# Calculated minimum optical phonon frequency, maximum zone-centre phonon frequency without LO shift and minimum direct gap of crystals of three elements

In this example we look at 14 crystals of three elements. For each of them the table gives the minimum optical phonon frequency, maximum zone-centre phonon frequency without LO shift and minimum direct gap, all calculated with RPBE using SIESTA 5.4.2.

\begin{tabular}{lrrr}
\hline
crystal & min. optical phonon at Γ (cm⁻¹) & max. phonon at Γ, no LO shift (cm⁻¹) & minimum direct gap (eV) \\
\hline
CaPdBr6 (R-3) & 48.55 & 210.1 & 0.61 \\
Mg2PbSe3 (P-3m1) & 56.43 & 294.8 & 1.39 \\
Mg2HgSe3 (P-3m1) & -36.23 & 304.7 & 0.88 \\
Al2SbAs (P-4m2) & 81.01 & 349.9 & 0.80 \\
Al3SbAs2 (P3m1) & 56.66 & 354.4 & 0.65 \\
Al3Sb2P (I-4m2) & 64.43 & 375.4 & 0.87 \\
La2SO2 (P-3m1) & 99.16 & 391.4 & 3.39 \\
KBiF4 (Cmmm) & -43.72 & 437.8 & 3.62 \\
BaZrO3 (cubic perovskite) & 92.89 & 448.5 & 3.35 \\
HfPbO3 (cubic perovskite) & -106.75 & 528.0 & 2.52 \\
ScGaO3 (R3m) & 90.04 & 657.7 & 1.86 \\
AlBP2 (P3m1) & 134.95 & 688.1 & 1.25 \\
HfSi3O8 (Cmmm) & 70.14 & 880.4 & 3.24 \\
ZrSiO4 (F-43m) & 42.99 & 1018.1 & 5.28 \\
\hline
\end{tabular}

As a rule of thumb for this table, a higher maximum zone-centre phonon frequency without LO shift mostly comes with a larger minimum direct gap, even if not every pair of crystals follows it. Not every pair follows the trend, however. AlBP2 has a higher maximum zone-centre phonon frequency without LO shift than La2SO2, with 688.1 cm⁻¹ compared with 391.4 cm⁻¹, but its minimum direct gap of 1.25 eV is smaller than the 3.39 eV of La2SO2. Reading down the column, we find that the minimum direct gap is largest for ZrSiO4, at 5.28 eV, and smallest for CaPdBr6, at 0.61 eV. Among the crystals listed, 6 contain oxygen. Their minimum direct gap averages 3.27 eV, compared with 1.26 eV for the others.

In this table a negative phonon frequency should be read as an imaginary one. When a structure has an imaginary frequency, it is not stable in this form.